# Crystals of space group I4_1/amd that contain silicon: net spin moment per atom, volume per atom and formation energy

The table lists 9 crystals of space group I4_1/amd that contain silicon. For each crystal it gives the net spin moment per atom, volume per atom and formation energy. All values were calculated with PBE in VASP.

| crystal | net moment per atom (μB) | volume per atom (Å³) | formation energy (eV/atom) |
|---|---|---|---|
| CaFe9Si2 | 1.562 | 13.00 | -0.15 |
| LaMn9Si2 | 0.798 | 13.05 | -0.10 |
| YCo9Si2 | 0.777 | 12.15 | -0.32 |
| CaMn9Si2 | 0.719 | 12.65 | -0.06 |
| Cu2SiO4 | 0.274 | 11.55 | -1.42 |
| LiNi2Si3 | 0.000 | 11.67 | -0.22 |
| YCr9Si2 | 0.000 | 13.29 | -0.01 |
| LaNi9Si2 | 0.000 | 12.56 | -0.47 |
| ScCr8CoSi2 | 0.000 | 12.86 | -0.03 |

No clear link between the net spin moment per atom and the volume per atom appears in this table.